This table gives calculated minimum direct gap and effective electron mass for 13 crystals that contain scandium. The method is PBE, and the calculations were done in CP2K 2026.2.

| crystal | minimum direct gap (eV) | electron mass (mₑ) |
|---|---|---|
| ScIn2Cu3O6 (C2/m) | 1.149 | 0.5 |
| ScAlIn2N4 (P2/m) | 1.194 | 0.1 |
| LuScAlBiO6 (R3) | 2.501 | 1.2 |
| Sc4GaN5 (R-3m) | 1.358 | 0.3 |
| Sc2SO2 (I4/mmm) | 2.266 | 4.7 |
| Sc2TiPbO6 (Pmn2_1) | 2.238 | 2.2 |
| ScAl2N3 (I-4m2) | 2.454 | 0.5 |
| Sr2ScTaO6 (P4/mmm) | 1.555 | 0.5 |
| KScTaBiO6 (P4mm) | 2.100 | 0.6 |
| Sc3GaN4 (R-3m) | 1.583 | 0.4 |
| ScAlGa2Se6 (R3) | 0.571 | 0.1 |
| Sc2ZrSiO7 (Cm) | 4.483 | 2.2 |
| LuScAl2O6 (Pmma) | 3.693 | 1.6 |

Taken as a group, the 8 crystals that contain oxygen have a mean effective electron mass of 1.7 mₑ. The remaining crystals have a mean of 0.3 mₑ. The minimum direct gap mostly follows the effective electron mass. A larger effective electron mass usually comes with a larger minimum direct gap. Not every crystal fits. Sc2SO2 has the larger effective electron mass (4.7 mₑ, against 1.6 mₑ for LuScAl2O6) but the smaller minimum direct gap (2.266 eV, against 3.693 eV).